Point defects in crystals that contain phosphorus, maximum gap near the Fermi level and distance to the site's neighbours

Computed with PBEsol (Quantum ESPRESSO): maximum gap near the Fermi level and distance to the site's neighbours for 10 point defects in crystals that contain phosphorus.

| crystal | crystal structure | defect | max. gap near the Fermi level (eV) | mean distance to neighbours (Å) |
|---|---|---|---|---|
| GaP | zinc blende | 25% Si | 1.24 | 2.291 |
| TlPF6 | R-3m | K-doped, cell of 32 atoms | 6.07 | 3.050 |
| Rb3KZnP2 | R3m | 12.5% Se | 0.56 | 2.316 |
| Ga4InP5 | R3m | 25% Zn | 0.85 | 2.355 |
| BP | zinc blende | In-doped, cell of 54 atoms | 0.82 | 2.307 |
| AlGa3P4 | P3m1 | 8.33% Si | 0.94 | 2.285 |
| GaIn2P3 | P3m1 | Cd-doped, cell of 36 atoms | 0.46 | 2.554 |
| P | – | 5.56% Sb, sheet | 1.48 | 2.538 |
| Ga4AsP3 | P-43m | Ge-doped, cell of 32 atoms | 1.00 | 2.390 |
| K4ZnAsP | R3m | Cs-doped, cell of 28 atoms | 0.83 | 3.726 |

K-doped TlPF6 tops the table in maximum gap near the Fermi level with 6.07 eV, while Cd-doped GaIn2P3 sits at the bottom with 0.46 eV. Sorting by the distance to the site's neighbours does not sort the maximum gap near the Fermi level in any clear way.